**Computed volume per atom, density and formation energy, crystals of space group P-6m2 that contain tin**

The table gives volume per atom, density and formation energy for 9 crystals of space group P-6m2 that contain tin, calculated with LDA in VASP. Mean atomic mass is taken from the formula rather than calculated. As a rule, LDA underestimates volumes slightly and hence overestimates densities. These calculations say nothing about whether each crystal can be made. Some have only ever existed on paper.

```
crystal    volume per atom (Å³)  density (g/cm³)  formation energy (eV/atom)  mean atomic mass (u)
Au3Sn                     18.42            15.99                        0.09                   177
AlCu2Sn                   16.13             7.02                       -0.06                    68
Au2HgSn                   21.70            13.64                       -0.10                   178
ReSnSe2S2                 20.43             7.14                       -0.15                    88
CaSnH4                    10.19             4.42                       -0.17                    27
InNi6Sn                   12.08            10.06                       -0.19                    73
Ga2CdSnO6                 12.30             6.30                       -1.51                    47
In2CdSnO6                 13.38             6.91                       -1.62                    56
Al2CdSnO6                 11.92             5.31                       -1.95                    38
```

The lowest formation energy is that of Al2CdSnO6, -1.95 eV/atom. The highest is that of Au3Sn, 0.09 eV/atom. The tendency is for the density to be higher in crystals whose formation energy is higher. One exception: CaSnH4 has a higher formation energy than In2CdSnO6, -0.17 eV/atom against -1.62 eV/atom, but a lower density, 4.42 g/cm³ against 6.91 g/cm³. AlCu2Sn and InNi6Sn give one more counter-example. With the higher formation energy of the two, -0.06 eV/atom against -0.19 eV/atom, AlCu2Sn still has the lower density: 7.02 g/cm³ against 10.06 g/cm³. Al2CdSnO6 -1.95 eV/atom, Ga2CdSnO6 -1.51 eV/atom, In2CdSnO6 -1.62 eV/atom: one element goes down the group, and the formation energy goes up and down.